### Results for crystals with the cubic perovskite structure: minimum direct gap, bulk modulus, lattice parameter a and Poisson's ratio

For 13 crystals with the cubic perovskite structure, the table shows minimum direct gap, bulk modulus, lattice parameter a and Poisson's ratio. These are results of r2SCAN calculations run in VASP 6.6.1.

| crystal | minimum direct gap (eV) | bulk modulus (GPa) | a (Å) | Poisson's ratio |
|---|---|---|---|---|
| TlPbBr3 | 1.96 | 23 | 5.8729 | 0.3490 |
| MgAgF3 | 3.22 | 96 | 3.9017 | 0.2943 |
| CsCdI3 | 0.57 | 22 | 5.9854 | 0.2898 |
| PbZrO3 | 2.87 | 172 | 4.1529 | 0.2862 |
| KCaF3 | 7.25 | 55 | 4.4205 | 0.2832 |
| CaSnO3 | 3.58 | 173 | 4.0195 | 0.2656 |
| SnSiO3 | 2.49 | 229 | 3.6776 | 0.2592 |
| CsMgF3 | 7.98 | 74 | 4.1858 | 0.2543 |
| KTaO3 | 3.24 | 210 | 3.9959 | 0.2358 |
| RbMgF3 | 8.51 | 79 | 4.0507 | 0.2344 |
| CaGeO3 | 2.66 | 206 | 3.7389 | 0.2273 |
| BaSiO3 | 2.27 | 205 | 3.7911 | 0.2254 |
| CaSiO3 | 5.88 | 244 | 3.5748 | 0.2159 |

On the whole, the bulk modulus is lower where the Poisson's ratio is higher. One exception: MgAgF3 has a higher Poisson's ratio than KCaF3, 0.2943 against 0.2832, but a higher bulk modulus, 96 GPa against 55 GPa.